# The minimum optical phonon frequency, elastic constant C12, shear modulus and elastic constant C11 of crystals that contain iron, calculated

Calculated values of minimum optical phonon frequency, elastic constant C12, shear modulus and elastic constant C11 follow for 9 crystals that contain iron. Method: PET-OMat-S. Program: UPET.

| crystal | structure | min. optical phonon at Γ (cm⁻¹) | C12 (GPa) | shear modulus (GPa) | C11 (GPa) |
|---|---|---|---|---|---|
| Nb4FeS8 | F-43m | 33.30 | 74.8 | 15.51 | 89.06 |
| AlFe3 | Fm-3m | 200.05 | 124.7 | 48.29 | 140.83 |
| Mn4FeNi5 | P4/mmm | 73.98 | 92.7 | 48.09 | 201.63 |
| FeNiSi4 | R-3m | 93.73 | 114.2 | 43.59 | 209.80 |
| MnFe2CoPt2 | P4/mmm | 61.14 | 116.7 | 68.50 | 265.80 |
| MnFe3Pd2Pt2 | P4mm | 56.33 | 58.5 | 70.99 | 269.37 |
| MnFe4Co3 | Im-3m | 167.90 | 156.8 | 89.13 | 272.36 |
| MnFe2Ni2 | P4/mmm | 70.04 | 2.5 | 82.62 | 276.34 |
| Al2Fe6Si3Sn | P3m1 | 75.87 | 118.8 | 88.96 | 319.21 |

The tendency is for the elastic constant C12 to be higher in crystals whose minimum optical phonon frequency is higher. Mn4FeNi5 and MnFe2CoPt2 are an exception. The minimum optical phonon frequency of Mn4FeNi5, 73.98 cm⁻¹, exceeds that of MnFe2CoPt2, 61.14 cm⁻¹, yet the elastic constant C12 of Mn4FeNi5 is lower: 92.7 GPa against 116.7 GPa. AlFe3 has the highest minimum optical phonon frequency in the table, at 200.05 cm⁻¹, and Nb4FeS8 the lowest, at 33.30 cm⁻¹.